The table lists the density of states near the Fermi level and maximum atomic spin moment of 13 crystals that contain strontium. All values were calculated with r2SCAN in VASP. The crystal structures were relaxed with PBEsol before these calculations.

| crystal | structure | DOS within 0.2 eV of the Fermi level (states/eV per atom) | max. spin moment of an atom (μB) |
|---|---|---|---|
| Sr2MnFeO6 | P4/mmm | 0.099 | 3.3 |
| Sr2CuTeO6 | Fm-3m | 0.161 | 0.7 |
| Sr2VFeO6 | P4/mmm | 0.206 | 3.5 |
| SrTi3O6 | P4/mmm | 0.217 | 1.6 |
| SrFeCO2 | P4/mmm | 0.240 | 2.8 |
| Sr2HfRuO6 | I4/m | 0.265 | 1.4 |
| SrVO3 | cubic perovskite | 0.282 | 1.0 |
| Sr2VReO6 | Fm-3m | 0.410 | 0.6 |
| Sr2FeCuO6 | Fm-3m | 0.414 | 2.7 |
| SrFeSnBi | I4/mmm | 0.593 | 2.8 |
| SrCoO3 | cubic perovskite | 0.595 | 2.1 |
| BaSrCr2O6 | Fm-3m | 0.769 | 2.0 |
| SrTiCuH6 | F-43m | 0.774 | 0.8 |

Among these crystals, the maximum atomic spin moment of Sr2VFeO6 is largest, at 3.5 μB. The maximum atomic spin moment of Sr2VReO6 is smallest, at 0.6 μB. Knowing the density of states near the Fermi level of a crystal here does not help predict its maximum atomic spin moment. Compare BaSrCr2O6 (density of states near the Fermi level 0.769 states/eV per atom, maximum atomic spin moment 2.0 μB) with SrTiCuH6 (density of states near the Fermi level 0.774 states/eV per atom, maximum atomic spin moment 0.8 μB). The density of states near the Fermi level is close, the maximum atomic spin moment is clearly different.